For 10 crystals that contain tin, the mean nearest-neighbour distance, formation energy and density were computed with RPBE using GPAW 26.7.0, and the results are given in the table. As a quantity determined by the formula, the mean atomic mass is not among the calculated results.

| crystal | mean nearest-neighbour distance (Å) | mean atomic mass (u) | formation energy (eV/atom) | density (g/cm³) |
|---|---|---|---|---|
| Si2GeSnO8 (Cmm2) | 1.84 | 31 | -1.78 | 5.316 |
| Sr2TiSnO6 (Fm-3m) | 2.17 | 44 | -2.46 | 5.435 |
| BaSrTiSnO6 (F-43m) | 2.19 | 49 | -2.43 | 5.871 |
| Ba2ZrSnO6 (Fm-3m) | 2.29 | 58 | -2.56 | 6.361 |
| Si6GeSn (R3m) | 2.44 | 45 | 0.08 | 3.248 |
| Ru4Si3Sn (R3) | 2.47 | 76 | -0.36 | 8.592 |
| Si6SnPb (R3m) | 2.49 | 62 | 0.22 | 4.126 |
| SiGe2Sn (P-4m2) | 2.54 | 73 | 0.08 | 4.595 |
| Cu2SnBi (P-6m2) | 2.69 | 114 | 0.05 | 8.794 |
| GeSn3Pb2 (Imm2) | 2.88 | 141 | 0.12 | 6.160 |

Among these crystals, Si6SnPb shows the highest formation energy (0.22 eV/atom), while Ba2ZrSnO6 shows the lowest (-2.56 eV/atom). A larger mean nearest-neighbour distance tends to go with a higher formation energy, although the relation is not strict. Compared with Si2GeSnO8, Ba2ZrSnO6 has a larger mean nearest-neighbour distance (2.29 Å versus 1.84 Å) but a lower formation energy (-2.56 eV/atom versus -1.78 eV/atom), contrary to the general pattern.